I calculated the densities of states at the Fermi level of 13 crystals that contain nitrogen with PBE, using GPAW, and the values are collected below. The calculations start from structures previously relaxed with PBEsol. I list the mean atomic mass for reference. It comes from the formula, not from the calculations.

<table>
<tr><th>crystal</th><th>structure</th><th>DOS at the Fermi level (states/eV per atom)</th><th>mean atomic mass (u)</th></tr>
<tr><td>ScTi4AlN2</td><td>P-6m2</td><td>0.713</td><td>36.43</td></tr>
<tr><td>Na2AgN</td><td>P4/mmm</td><td>0.262</td><td>41.96</td></tr>
<tr><td>YInN2</td><td>P4/mmm</td><td>0.013</td><td>57.94</td></tr>
<tr><td>Ga3As2N</td><td>P3m1</td><td>0.117</td><td>62.17</td></tr>
<tr><td>TiWCN</td><td>P-3m1</td><td>0.709</td><td>64.43</td></tr>
<tr><td>GaInAsN</td><td>P3m1</td><td>0.334</td><td>68.37</td></tr>
<tr><td>ScZr3HfAlN2</td><td>P3m1</td><td>0.569</td><td>69.01</td></tr>
<tr><td>TaNbN2</td><td>P3m1</td><td>0.253</td><td>75.47</td></tr>
<tr><td>Zr3HfAlInN2</td><td>P3m1</td><td>0.366</td><td>77.75</td></tr>
<tr><td>In2AgN</td><td>P4/mmm</td><td>0.389</td><td>87.88</td></tr>
<tr><td>ZrHfN</td><td>Cmmm</td><td>0.464</td><td>94.57</td></tr>
<tr><td>ScHf4AlN2</td><td>P-6m2</td><td>0.550</td><td>101.74</td></tr>
<tr><td>AgHg2N</td><td>P4/mmm</td><td>0.404</td><td>130.76</td></tr>
</table>

Across these crystals, the mean atomic mass shows no clear dependence on the density of states at the Fermi level. Averaged over the 3 crystals that contain scandium, the density of states at the Fermi level is 0.611 states/eV per atom, against 0.331 states/eV per atom for the rest.